Films that contain oxygen: net spin moment per atom, ionisation energy, electron affinity and band gap

The table below lists the net spin moment per atom, ionisation energy, electron affinity and band gap of 6 films that contain oxygen, calculated with HISS in the unnamed code. Structure relaxation had been done in advance, with HSE06.

```json
[
  {"crystal": "BaY2NiO5(100)", "crystal structure": "Immm", "film": "3.7 Å", "net moment per atom (μB)": 0.2, "ionisation energy (eV)": 5.524, "electron affinity (eV)": 1.394, "band gap (eV)": 4.13},
  {"crystal": "MoO2(110)", "crystal structure": "fluorite", "film": "8.7 Å", "net moment per atom (μB)": 0.7, "ionisation energy (eV)": 5.572, "electron affinity (eV)": 2.676, "band gap (eV)": 2.90},
  {"crystal": "NiMoO4(110)", "crystal structure": "Cmcm", "film": "9.4 Å", "net moment per atom (μB)": 0.3, "ionisation energy (eV)": 6.874, "electron affinity (eV)": 2.983, "band gap (eV)": 3.89},
  {"crystal": "Ba2CuP2O8(001)", "crystal structure": "C2/m", "film": "6.6 Å", "net moment per atom (μB)": 0.1, "ionisation energy (eV)": 7.361, "electron affinity (eV)": 2.635, "band gap (eV)": 4.73},
  {"crystal": "La2MgMnO6(11-20)", "crystal structure": "R-3", "film": "5.5 Å", "net moment per atom (μB)": 0.3, "ionisation energy (eV)": 7.496, "electron affinity (eV)": 3.919, "band gap (eV)": 3.58},
  {"crystal": "CoAs2O6(11-20)", "crystal structure": "P-31m", "film": "7.2 Å", "net moment per atom (μB)": 0.3, "ionisation energy (eV)": 9.320, "electron affinity (eV)": 4.750, "band gap (eV)": 4.57}
]
```

The band gap and the net spin moment per atom mostly moved in opposite directions: where the band gap was larger, the net spin moment per atom was usually smaller. An exception to this was found in CoAs2O6(11-20) compared with BaY2NiO5(100): 4.57 eV against 4.13 eV for the band gap, which is larger for CoAs2O6(11-20), but 0.3 μB against 0.2 μB for the net spin moment per atom, which is larger for CoAs2O6(11-20). At the top of the range for net spin moment per atom was MoO2(110) with 0.7 μB. At the bottom was Ba2CuP2O8(001) with 0.1 μB.